# Table of minimum direct gaps for crystals of space group Pmm2

Here we list 6 crystals of space group Pmm2 together with their minimum direct gaps. The values are results of LDA calculations that we run in GPAW. A relaxation with PBE provides the crystal structures for these calculations. The formula gives the mean atomic mass, so no calculation enters it.

| crystal | minimum direct gap (eV) | mean atomic mass (u) |
|---|---|---|
| YScAl2N4 | 0.870 | 30.48 |
| CaTi2PbO6 | 2.855 | 43.90 |
| SrTi2PbO6 | 2.799 | 48.65 |
| BaTi2PbO6 | 2.579 | 53.63 |
| BaZr2PbO6 | 3.445 | 62.30 |
| Hf3SnO8 | 2.552 | 65.18 |

In this table, mean atomic mass and minimum direct gap show no clear relation. Each step down the group in CaTi2PbO6 2.855 eV, SrTi2PbO6 2.799 eV, BaTi2PbO6 2.579 eV brings a drop in the minimum direct gap.